**Comparing maximum shift of a host atom and gap between filled and empty levels across point defects in crystals that contain sulfur**

Here we look at 9 point defects in crystals that contain sulfur. Their maximum shift of a host atom and gap between filled and empty levels were calculated with PBE+D3, using CP2K, and are given in the table.

| crystal | crystal structure | defect | max. shift of a host atom (Å) | gap between filled and empty levels (eV) |
|---|---|---|---|---|
| GeSeS | P3m1 | S-on-Se antisite (site 1 of 2), cell of 24 atoms | 0.03 | 0.000 |
| Cu2ZnSnS4 | I-42m | Zn vacancy, cell of 31 atoms | 0.13 | 0.000 |
| Sb2Te2S | P1 | Te-on-Sb antisite (site 3 of 6), cell of 30 atoms | 0.19 | 0.000 |
| Al4Se3S | P3m1 | Se vacancy (site 3 of 3), cell of 31 atoms | 0.24 | 0.712 |
| Ag3SbS3 | R3c | Sb vacancy, cell of 27 atoms | 0.24 | 0.000 |
| Zn3CdSe2S2 | P3m1 | Se vacancy (next to 3 Cd and 1 Zn), cell of 31 atoms | 0.56 | 1.476 |
| SnSeS | P6_3mc | Se vacancy, +1.6% biaxial strain in the (0001) plane, cell of 23 atoms | 0.66 | 0.167 |
| Sn4SeS7 | Pm | S vacancy (site 4 of 7), cell of 23 atoms | 0.68 | 0.300 |
| SiSnSe2S2 | Pm | S vacancy (next to 1 Si and 2 Sn), cell of 23 atoms | 0.69 | 0.395 |

In general, the maximum shift of a host atom and the gap between filled and empty levels go up together, although not in every case. This does not hold for the Se vacancy in SnSeS and the Se vacancy in Al4Se3S, though: the maximum shift of a host atom of the Se vacancy in SnSeS is larger (0.66 Å compared with 0.24 Å), yet its gap between filled and empty levels is smaller than that of the Se vacancy in Al4Se3S (0.167 eV compared with 0.712 eV).